**Calculated ionisation energy, band gap and electron affinity of single layers that contain sulfur**

We calculated the ionisation energy, band gap and electron affinity of 6 single layers that contain sulfur with PBEsol+SOC in GPAW. The results are collected in the table below. Before these calculations, the structures had been relaxed with PBE, which is a different method.

```
crystal    ionisation energy (eV)  band gap (eV)  electron affinity (eV)
WS2                          5.53          0.000                    5.49
HfTiSe2S2                    5.46          0.000                    5.44
Zr2Se3S                      5.66          0.365                    5.30
ZrSeS                        5.82          0.443                    5.37
Zr2SeS3                      6.07          0.717                    5.35
ZrS2                         6.42          1.073                    5.35
```

The band gap and the ionisation energy tend to rise together: a larger band gap usually goes with a higher ionisation energy. Among these crystals, the ionisation energy ranges from 5.46 eV for HfTiSe2S2 to 6.42 eV for ZrS2.